This table collects calculated surface energy and work function for 6 films that contain vanadium. The method throughout is PBEsol, and the program is GPAW.

```
crystal       crystal structure   film  surface energy (J/m²)  work function (eV)
SrVN2(010)               P2_1/c  3.7 Å                    1.0               1.681
VFe(110)              CsCl type  6.0 Å                    2.7               4.674
NbVO4(110)               I4_1md  9.4 Å                    1.0               5.302
VGaC2(11-20)               P3m1  5.1 Å                    1.5               4.414
V2SeS(100)                 Pmmn  4.8 Å                    1.1               4.258
VMoC(100)                 I-4m2  8.3 Å                    2.5               4.353
```

No clear connection between the work function and the surface energy can be seen in these data. VGaC2(11-20) and VMoC(100) have nearly the same work function (4.414 eV and 4.353 eV), but clearly different surface energies: 1.5 J/m² and 2.5 J/m².